Results for crystals of three elements: minimum direct gap and elastic constant C44

The table lists the calculated minimum direct gap and elastic constant C44 of 8 crystals of three elements. All values were obtained with r2SCAN in GPAW.

| crystal | minimum direct gap (eV) | C44 (GPa) |
|---|---|---|
| In2CdTe4 (I-4) | 1.352 | 20.4 |
| LiMgAs (half-Heusler) | 2.349 | 41.5 |
| AlInP2 (P3m1) | 2.046 | 33.5 |
| YPdSb (half-Heusler) | 1.160 | 50.4 |
| Cu2HgCl4 (I-42m) | 0.235 | 1.2 |
| Ga2SbP (P-4m2) | 0.547 | 52.8 |
| Rb2SnCl6 (Fm-3m) | 3.054 | 10.2 |
| ZnSiP2 (I-42d) | 1.563 | 78.0 |

With 78.0 GPa, ZnSiP2 has the highest elastic constant C44 of all crystals in the table, whereas the elastic constant C44 of Cu2HgCl4 is lowest, at 1.2 GPa. A systematic dependence of the minimum direct gap on the elastic constant C44 cannot be identified from these data.